Crystals with the zinc-blende structure: lattice parameter a and density

The lattice parameter a and density given here for 7 crystals with the zinc-blende structure come from PBEsol+D3(BJ)+ATM calculations in GPAW. The mean atomic mass is taken from the formula, not from any calculation.

| crystal | mean atomic mass (u) | a (Å) | density (g/cm³) |
|---|---|---|---|
| ZnS | 49 | 5.316 | 4.31 |
| ZnSe | 72 | 5.584 | 5.50 |
| HfN | 96 | 4.851 | 11.21 |
| BAs | 43 | 4.742 | 5.34 |
| BP | 21 | 4.495 | 3.06 |
| BN | 12 | 3.592 | 3.56 |
| CrN | 33 | 4.343 | 5.35 |

The lattice parameter a ranges from 3.592 Å for BN to 5.584 Å for ZnSe. Crystals with a larger lattice parameter a mostly have a higher mean atomic mass.

ZnS and HfN run against the tendency. ZnS has the larger lattice parameter a, 5.316 Å against 4.851 Å, yet the lower mean atomic mass, 49 u against 96 u. Of the crystals, 3 contain nitrogen. Their mean lattice parameter a is 4.262 Å, against 5.034 Å for the rest.